**Crystals that contain zirconium, calculated formation energy and mean nearest-neighbour distance**

The table below lists the formation energy and mean nearest-neighbour distance of 16 crystals that contain zirconium, as calculated with PBE+D3(BJ) in VASP. Unlike the other columns, the mean atomic mass was not calculated but derived from the formula.

```
crystal	structure	formation energy (eV/atom)	mean nearest-neighbour distance (Å)	mean atomic mass (u)
Zr2HfSnTe8	P2/m	-0.6395	2.88	125.04
ZrTaTe4	P2/m	-0.5903	2.82	130.43
ZrPbSe4	P-3m1	-0.6787	2.78	102.38
ZrSn2Se5S	P3m1	-0.7397	2.68	83.95
ZrSnTeSeS2	P3m1	-0.8619	2.66	80.10
ZrHf3Se7S	Cm	-1.3808	2.62	100.96
ZrTiSe4	P-3m1	-1.2090	2.62	75.83
Zr2TaSnSe3S5	P3m1	-0.9694	2.59	73.28
ZrHfSeS3	Pm	-1.5912	2.56	74.14
Zr2W2Se5S3	P3m1	-0.9238	2.55	86.76
ZrHf2S6	C2/m	-1.6844	2.54	71.17
ZrHf4S10	C2/m	-1.6894	2.54	75.05
ZrVSe2S2	P-3m1	-1.0478	2.53	60.70
ZrTiBr3Cl3	P31m	-1.6660	2.51	60.64
ZrHfTaNbS8	Pm	-1.3780	2.48	66.67
ZrHf3N4Cl4	Cm	-1.9810	2.32	68.71
```

The highest formation energy in the table is found for ZrTaTe4 (-0.5903 eV/atom), the lowest for ZrHf3N4Cl4 (-1.9810 eV/atom). For most entries, a higher formation energy is accompanied by a larger mean nearest-neighbour distance. This does not hold for ZrVSe2S2 and ZrHfSeS3. The formation energy of ZrVSe2S2 is higher (-1.0478 eV/atom against -1.5912 eV/atom), but its mean nearest-neighbour distance is smaller (2.53 Å against 2.56 Å). For the 3 crystals that contain tellurium, the mean formation energy is -0.6972 eV/atom. For the remaining crystals it is -1.3030 eV/atom.